### Calculated ionisation energy and minimum direct gap of films that contain gallium

The table below lists the ionisation energy and minimum direct gap of 13 films that contain gallium. All values were calculated with PBE in Quantum ESPRESSO.

| crystal | crystal structure | film | ionisation energy (eV) | minimum direct gap (eV) |
|---|---|---|---|---|
| Al2Ga3P5(100) | I-4m2 | 3.9 Å | 5.79 | 2.075 |
| GaP(11-20) | – | 8 Å, P at the surface | 5.55 | 1.978 |
| Ga4InP5(100) | Imm2 | 4.0 Å | 5.57 | 1.923 |
| GaCuSe2(110) | I-42d | 4.0 Å | 5.53 | 1.806 |
| GaInP2(11-20) | R3m | 8.1 Å | 5.32 | 1.484 |
| Ga3AlN4(11-20) | P3m1 | 4.8 Å | 5.51 | 1.352 |
| Al2GaB3P3N3(10-10) | P31m | 14.3 Å | 4.90 | 1.325 |
| Al2Ga3As3P2(100) | Imm2 | 8.0 Å | 5.28 | 1.229 |
| AlGa2As2P(100) | Imm2 | 6.0 Å | 5.23 | 0.819 |
| Ga2AsN(11-20) | P3m1 | 7.3 Å | 4.97 | 0.594 |
| GaInSb2(11-20) | R3m | 6.8 Å | 4.61 | 0.451 |
| Ga3InN4(10-10) | – | 11 Å, In at the surface | 4.78 | 0.438 |
| Ga5Sb4As(100) | I-4m2 | 8.7 Å | 4.55 | 0.413 |

Of the crystals in the table, Al2Ga3P5(100) has the highest ionisation energy, 5.79 eV, and Ga5Sb4As(100) has the lowest, 4.55 eV. When we compare ionisation energy and minimum direct gap, we find that the two tend to rise together: a higher ionisation energy mostly goes with a larger minimum direct gap. Not every crystal fits this picture. For AlGa2As2P(100) the ionisation energy is 5.23 eV, which is higher than the 4.90 eV of Al2GaB3P3N3(10-10), but for Al2GaB3P3N3(10-10) the minimum direct gap is 1.325 eV, and that of AlGa2As2P(100), 0.819 eV, is smaller. The 7 crystals that contain phosphorus have a mean ionisation energy of 5.38 eV, while the others have a mean of 4.99 eV.